# Computed values for films with (010) faces: work function and density of states near the Fermi level

Here is what I got for 18 films with (010) faces. The table lists their work function and density of states near the Fermi level, all calculated with PW91 in SIESTA 5.4.2. For the structures I used PBE relaxations done in advance, with a different method from the one used here.

```
crystal,crystal structure,film,work function (eV),DOS within 0.2 eV of the Fermi level (states/eV per atom)
VNiPt(010),Imm2,7.3 Å,4.3,1.29
Co4Pd(010),Immm,7.1 Å,4.4,1.22
Al3Co2Ag2(010),Cm,7.1 Å,4.0,1.05
TaMo4(010),Fmmm,6.8 Å,4.4,0.97
TiNiSi(010),Pnma,3.7 Å,4.2,0.86
TiNb3O8(010),Cmmm,6.9 Å,4.1,0.69
RhIrO4(010),Cmmm,12.9 Å,6.3,0.68
W3Si4Ge2(010),C2/m,6.9 Å,4.3,0.65
Ni2SiGe(010),P2_1/m,3.4 Å,4.5,0.64
BaAu2PbO4(010),C2/m,5.7 Å,4.4,0.61
La2CoRuO6(010),P2_1/c,8.6 Å,4.0,0.57
PdBi2(010),C2/m,8.7 Å,4.1,0.54
TiAl6W(010),C2/m,9.5 Å,4.1,0.53
CuAuSn2(010),Imm2,10.7 Å,4.3,0.52
BeAl2Ni3(010),Cmmm,6.0 Å,4.5,0.48
WSiGe(010),Cmcm,4.0 Å,4.3,0.40
ZrHfSi2(010),P2_1/m,5.7 Å,3.6,0.40
TiVO4(010),Cmmm,13.2 Å,5.5,0.36
```

In this set, the work function and the density of states near the Fermi level don't seem to be connected in any obvious way. VNiPt(010) has the highest density of states near the Fermi level in the table at 1.29 states/eV per atom, and TiVO4(010) has the lowest density of states near the Fermi level at 0.36 states/eV per atom.